## Calculated volume per atom, density and formation energy for crystals of three elements

Listed here are 7 crystals of three elements with their volume per atom, density and formation energy. These are calculated values, obtained with PBE+D3(BJ) in GPAW, not measurements. The mean atomic mass is given from the formula of each crystal. No calculation of the structure enters it.

| crystal | volume per atom (Å³) | mean atomic mass (u) | density (g/cm³) | formation energy (eV/atom) |
|---|---|---|---|---|
| Re2Se3S (P-3m1) | 18.235 | 106.9 | 9.7 | -0.186 |
| Nb3TeSe5 (Cm) | 21.379 | 89.0 | 6.9 | -0.793 |
| BaMg2Bi2 (P-3m1) | 33.294 | 120.8 | 6.0 | -0.620 |
| MgB2Br8 (P-3m1) | 30.286 | 62.3 | 3.4 | -0.758 |
| InSbSe3 (R3m) | 25.562 | 94.7 | 6.2 | -0.395 |
| Ga3SbAs2 (P3m1) | 25.019 | 80.1 | 5.3 | -0.215 |
| ZrTiCl8 (P-1) | 25.965 | 42.3 | 2.7 | -1.813 |

Among these crystals the density is highest for Re2Se3S and lowest for ZrTiCl8, with values of 9.7 g/cm³ and 2.7 g/cm³. Broadly, the mean atomic mass follows the density: a higher density mostly goes with a higher mean atomic mass. Compare Nb3TeSe5 with BaMg2Bi2: the density of Nb3TeSe5 is higher (6.9 g/cm³ against 6.0 g/cm³), while its mean atomic mass is lower (89.0 u against 120.8 u). This runs against the tendency. Although the atoms of BaMg2Bi2 are heavier than those of Nb3TeSe5, BaMg2Bi2 has the lower density. This is because its volume per atom is larger, 33.294 Å³ compared with 21.379 Å³, which more than makes up for the heavier atoms. Of the crystals listed, 3 contain selenium. Their mean density is 7.6 g/cm³, while that of the others is 4.3 g/cm³.